# Table of formation energy and maximum atomic spin moment: crystals that contain iron

Listed below are 9 crystals that contain iron with their formation energy and maximum atomic spin moment. All values were calculated with PBEsol, using SIESTA.

```
crystal             formation energy (eV/atom)  max. spin moment of an atom (μB)
Nb2CrFe (P4/mmm)                        -0.021                               0.7
AlFe (CsCl type)                        -0.302                               0.8
Be2Fe (P6_3/mmc)                        -0.321                               1.9
MnFeNi2 (Cmmm)                          -0.044                               2.7
FeRuO3 (R3c)                            -1.141                               2.9
MnFe2Ni9 (Cmmm)                         -0.101                               3.3
MnFe2Ni7Pd2 (P4mm)                      -0.081                               3.4
MnFeTe2 (P-3m1)                          0.095                               3.4
MnFeO2 (I4_1/amd)                       -1.248                               4.2
```

At the top of the range in formation energy stands MnFeTe2, with 0.095 eV/atom. At the bottom stands MnFeO2, with -1.248 eV/atom. There is no clear relation between the formation energy and the maximum atomic spin moment in this table.